Calculations with PBE+D3(BJ) in SIESTA were carried out for 9 crystals that contain arsenic. The table gives the resulting densities. The mean atomic mass requires no calculation of the crystal, as it is fixed by the chemical formula.

```
crystal,density (g/cm³),mean atomic mass (u)
BiAsTe2Se (R3m),6.988,123.6
Ga2SbAs (P3m1),5.290,84.0
Ga2InAs3 (I-4m2),5.283,79.8
AlGaIn2Sb2As2 (Pmm2),5.135,90.0
Ga4BAs5 (R3m),5.118,66.4
AlGaIn2As4 (P-42m),5.001,78.3
GaIn3As2P2 (R3m),4.969,78.2
Al2Ga2Sb3As (Fmm2),4.762,79.2
Ga2AsP (P3m1),4.653,61.3
```

No crystal in the table exceeds the density of BiAsTe2Se, which is 6.988 g/cm³, and none falls below that of Ga2AsP, which is 4.653 g/cm³. A higher density mostly goes together with a higher mean atomic mass in this table. Not every pair follows the trend, however. Ga4BAs5 has a higher density than Al2Ga2Sb3As, with 5.118 g/cm³ compared with 4.762 g/cm³, but its mean atomic mass of 66.4 u is lower than the 79.2 u of Al2Ga2Sb3As. Density is the mean atomic mass divided by the volume per atom. The volume per atom of Al2Ga2Sb3As is 27.618 Å³, against 21.554 Å³ for Ga4BAs5, and this difference outweighs the greater atomic mass of Al2Ga2Sb3As.

The calculations give no indication of whether each of these crystals can be produced. Some of them have so far been described only in theory.